## Calculated volume per atom and density of crystals of space group Aem2

The volume per atom and density were calculated for 9 crystals of space group Aem2. The method is PET-OMat-S. The program is UPET 0.3.1.

```
crystal	volume per atom (Å³)	density (g/cm³)
Ag2HgGeTe3Se	31.8	6.21
GaInAg2Te4	33.6	5.62
Cu2ZnSnSe4	24.1	5.40
ZnGa2Te4	31.8	5.34
TiZnCu2Se2S2	20.9	4.59
Cu2ZnSnS4	20.6	4.43
AlGa3SbAsP2	23.6	4.35
AlGa	20.0	4.01
LiGa2CuS4	19.8	3.55
```

The largest value of the density is 6.21 g/cm³, for Ag2HgGeTe3Se. The smallest is 3.55 g/cm³, for LiGa2CuS4. Crystals with a larger volume per atom mostly have a higher density. Compare GaInAg2Te4 and Ag2HgGeTe3Se. GaInAg2Te4 has a larger volume per atom, 33.6 Å³ against 31.8 Å³. Yet its density is lower, 5.62 g/cm³ against 6.21 g/cm³. To get the density, divide the mean atomic mass in u by the volume per atom in Å³. Then multiply by 1.6605. The result is in g/cm³. Mean density of the 3 crystals that contain tellurium: 5.72 g/cm³. Mean density of the others: 4.39 g/cm³.

The results say nothing about whether each crystal can be made. Some of them exist only on paper.